Using VASP with r2SCAN+D3(BJ), we obtained the mean nearest-neighbour distance, basal-plane phonon-limited electron mobility at 300 K and effective electron mass of 7 crystals that contain selenium, listed in the table below. Mobilities combine HSE06 bands (VASP) with GGA electron–phonon couplings (Quantum ESPRESSO).

| crystal | structure | mean nearest-neighbour distance (Å) | basal-plane phonon-limited electron mobility at 300 K (cm²/(V s)) | electron mass (mₑ) |
|---|---|---|---|---|
| In2TeSe | R3m | 2.742 | 1024.35 | 0.104 |
| HfSe2 | CdI2 type | 2.662 | 46.46 | 0.486 |
| InSe | R3m | 2.644 | 864.28 | 0.116 |
| In2SeS | R3m | 2.583 | 624.78 | 0.151 |
| Al2TeSe | R3m | 2.544 | 90.86 | 0.439 |
| Ga2SeS | R3m | 2.393 | 101.39 | 0.401 |
| Al2SeS | R3m | 2.373 | 129.52 | 0.502 |

Of all entries, In2TeSe has the highest basal-plane phonon-limited electron mobility at 300 K, 1024.35 cm²/(V s), and HfSe2 the lowest, 46.46 cm²/(V s). Crystals with a larger effective electron mass mostly have a lower basal-plane phonon-limited electron mobility at 300 K.

An exception appears between Al2SeS (effective electron mass 0.502 mₑ, basal-plane phonon-limited electron mobility at 300 K 129.52 cm²/(V s)) and Al2TeSe (effective electron mass 0.439 mₑ, basal-plane phonon-limited electron mobility at 300 K 90.86 cm²/(V s)). The effective electron mass is larger for Al2SeS, but its basal-plane phonon-limited electron mobility at 300 K is higher. The basal-plane phonon-limited electron mobility at 300 K does not vary monotonically in the series Al2SeS 129.52 cm²/(V s), Ga2SeS 101.39 cm²/(V s), In2SeS 624.78 cm²/(V s), in which only one element changes down a group. Among the 3 crystals that contain indium, the basal-plane phonon-limited electron mobility at 300 K averages 837.80 cm²/(V s). Outside this group the average is 92.06 cm²/(V s).